**Crystals that contain lead: band gap, elastic constant C11 and volume per atom**

We calculated the band gap, elastic constant C11 and volume per atom of 7 crystals that contain lead with AM05. The calculations were run in VASP. The results are in the table. Unlike the other columns, the mean atomic mass is not calculated. It is taken from the formula.

| crystal | band gap (eV) | C11 (GPa) | mean atomic mass (u) | volume per atom (Å³) |
|---|---|---|---|---|
| CsPbI3 (cubic perovskite) | 1.4 | 37.8 | 144 | 50.719 |
| FeRu2Pb (Heusler) | 0.0 | 288.8 | 116 | 15.033 |
| LiPd2Pb (Heusler) | 0.0 | 103.7 | 107 | 16.169 |
| Mg2Pb (antifluorite) | 0.0 | 59.5 | 85 | 27.086 |
| ZnWPb2O6 (Fm-3m) | 2.5 | 214.5 | 76 | 12.637 |
| SrPbO3 (cubic perovskite) | 0.0 | 256.5 | 69 | 15.522 |
| Sr2TiPbO6 (P4/mmm) | 0.5 | 286.0 | 53 | 13.713 |

FeRu2Pb has the highest elastic constant C11 in the table, at 288.8 GPa. CsPbI3 has the lowest elastic constant C11, at 37.8 GPa. The elastic constant C11 and the volume per atom tend to move in opposite directions. A crystal with a higher elastic constant C11 usually has a smaller volume per atom. FeRu2Pb and ZnWPb2O6 go against this trend. The elastic constant C11 of FeRu2Pb is higher (288.8 GPa against 214.5 GPa). But its volume per atom is larger (15.033 Å³ against 12.637 Å³). We split the table into two groups. The 3 crystals that contain oxygen have a mean elastic constant C11 of 252.3 GPa. The others average 122.5 GPa.

Band gaps from AM05 are usually smaller than measured ones.